## Crystals that contain selenium compared by maximum zone-centre phonon frequency without LO shift and mean nearest-neighbour distance

The table below lists the maximum zone-centre phonon frequency without LO shift and mean nearest-neighbour distance of 18 crystals that contain selenium, calculated with PET-OMat-S in UPET 0.3.1. Keep in mind that the mean atomic mass comes straight from the formula, not from the calculations.

| crystal | structure | mean atomic mass (u) | max. phonon at Γ, no LO shift (cm⁻¹) | mean nearest-neighbour distance (Å) |
|---|---|---|---|---|
| Co2Pd2Te2SeS | P3m1 | 87.12 | 207.6 | 2.5404 |
| Zn3HgTe2SeS | Cm | 95.37 | 251.3 | 2.5109 |
| MgZnTeSe | Pmm2 | 74.06 | 271.5 | 2.5899 |
| TiWSe5 | I4mm | 89.51 | 295.3 | 2.4026 |
| Sn4TeSe2S | Pmmm | 99.06 | 155.3 | 2.9948 |
| Mn2TeSe | R-3m | 79.11 | 186.8 | 2.7478 |
| MgCdTeSe | Pmm2 | 85.82 | 254.3 | 2.6927 |
| Cd3Cu3SeS5 | Cm | 63.93 | 300.3 | 2.3624 |
| GeSb2Te2Se2 | Imm2 | 104.18 | 196.5 | 2.7288 |
| Cd3PbTe2Se2 | R3m | 119.70 | 130.8 | 2.9701 |
| MnSe | NiAs type | 66.95 | 184.9 | 2.6757 |
| LaTaSe4 | Cmc2_1 | 105.96 | 235.2 | 2.6109 |
| MnZnTeSe | P3m1 | 81.72 | 168.3 | 2.7591 |
| InGeSbSe4 | I-4m2 | 89.30 | 183.4 | 2.7422 |
| ZnBeCd3Te4Se | C222 | 100.10 | 397.7 | 2.6122 |
| Cd2SeS | P-4m2 | 83.96 | 235.7 | 2.6088 |
| CdHgSeS | R3m | 106.01 | 240.2 | 2.6074 |
| TaNbSe8 | P422 | 90.56 | 251.1 | 2.6138 |

- Of all the crystals listed, ZnBeCd3Te4Se comes out with the highest maximum zone-centre phonon frequency without LO shift (397.7 cm⁻¹), while Cd3PbTe2Se2 has the lowest (130.8 cm⁻¹).
- As a rule, the mean nearest-neighbour distance goes down as the maximum zone-centre phonon frequency without LO shift goes up, though not in every case.
- MgCdTeSe does not fit this tendency. Its maximum zone-centre phonon frequency without LO shift is higher than that of Co2Pd2Te2SeS (254.3 cm⁻¹ against 207.6 cm⁻¹), yet its mean nearest-neighbour distance is larger (2.6927 Å against 2.5404 Å).
- The 3 crystals that contain manganese have a mean maximum zone-centre phonon frequency without LO shift of 180.0 cm⁻¹, the others one of 240.4 cm⁻¹.